### Change in volume per atom, distance to the site's neighbours and maximum gap near the Fermi level for a set of point defects in crystals that contain silicon

For 17 point defects in crystals that contain silicon, the table gives change in volume per atom, distance to the site's neighbours and maximum gap near the Fermi level. The values come from PBEsol calculations run in VASP.

| crystal | crystal structure | defect | change in volume (%) | mean distance to neighbours (Å) | max. gap near the Fermi level (eV) |
|---|---|---|---|---|---|
| MgZnSiO4 | Cm | B-doped, cell of 28 atoms | -1.594 | 1.62 | 2.559 |
| Si2SnO6 | C2 | Ga-doped, cell of 36 atoms | -0.736 | 1.83 | 3.284 |
| Si7Ge | P-43m | Ga-doped, cell of 32 atoms | 0.010 | 2.38 | 0.271 |
| Si | I4_1/amd | As-doped, −0.8% biaxial strain in the (001) plane, cell of 32 atoms | 0.021 | 2.42 | 0.319 |
| Ru4Si3Ge | R3 | As-doped, cell of 32 atoms | 0.256 | 2.74 | 0.204 |
| SnSiO4 | Cmmm | N-doped, +0.8% biaxial strain in the (001) plane, cell of 24 atoms | 0.442 | 1.79 | 1.303 |
| KAlSiO4 | P6_3 | 4.17% N | 0.740 | 1.76 | 3.541 |
| SiC | Cm | Ga-doped, cell of 24 atoms | 1.036 | 1.97 | 0.403 |
| Si14GeSn | P-42m | Sb-doped, cell of 32 atoms | 1.425 | 2.59 | 0.212 |
| HfSi4GeN8 | F-43m | 12.5% O | 1.684 | 2.02 | 1.998 |
| NiSi3P4 | I-42m | Au-doped, cell of 32 atoms | 1.892 | 2.36 | 0.294 |
| SiN2 | Pa-3 | Ge-doped, cell of 24 atoms | 1.996 | 1.97 | 4.204 |
| ZrSiO4 | F-43m | Al-doped, cell of 24 atoms | 2.699 | 1.75 | 4.907 |
| Si7SnC8 | Cm | P-doped, cell of 32 atoms | 3.617 | 2.19 | 0.776 |
| Si5GeN8 | Pm | 10% Sb | 3.928 | 2.03 | 1.840 |
| ZnCdSiO4 | I2_12_12_1 | Sb-doped, cell of 28 atoms | 5.074 | 1.96 | 1.204 |
| Hg6Si2O7 | C2/m | Bi-doped, cell of 30 atoms | 6.029 | 2.10 | 1.143 |

Crystals with a larger distance to the site's neighbours mostly have a smaller maximum gap near the Fermi level. The trend does not hold for Ge-doped SiN2 and N-doped SnSiO4. Although the distance to the site's neighbours of Ge-doped SiN2 is larger (1.97 Å versus 1.79 Å), its maximum gap near the Fermi level is larger (4.204 eV versus 1.303 eV). The distance to the site's neighbours barely separates N-doped SnSiO4 (1.79 Å) from KAlSiO4 with 4.17% N (1.76 Å), whereas the maximum gap near the Fermi level does: 1.303 eV against 3.541 eV.